This table covers 11 crystals of space group Pm and gives mean nearest-neighbour distance, formation energy and bulk modulus for each. The values come from PBEsol calculations run in the unnamed code.

```
crystal       mean nearest-neighbour distance (Å)  formation energy (eV/atom)  bulk modulus (GPa)
In4Se3S                                    2.6071                      -0.484                  32
AlGaIn2SbAs3                               2.5346                      -0.192                  57
Al4Ga2Sb3As3                               2.5187                      -0.217                  60
Y2Au2SO3                                   2.1149                      -1.945                  62
Zn2CdHgS4                                  2.3698                      -0.593                  67
AlGa5As3P2N                                2.2535                      -0.279                  82
SiGeSn4N8                                  1.8927                      -0.018                 126
Zr2TiPtSi4                                 2.5316                      -0.758                 153
TaSbO5                                     1.9197                      -2.056                 181
Ni3PdSi4                                   2.2969                      -0.580                 181
Ta2NbCN2                                   2.0823                      -0.988                 303
```

The mean nearest-neighbour distance ranges from 1.8927 Å for SiGeSn4N8 to 2.6071 Å for In4Se3S. Crystals with a higher bulk modulus tend to have a smaller mean nearest-neighbour distance. Zr2TiPtSi4 and Y2Au2SO3 go against this. Zr2TiPtSi4 has the higher bulk modulus (153 GPa against 62 GPa) but the larger mean nearest-neighbour distance (2.5316 Å against 2.1149 Å).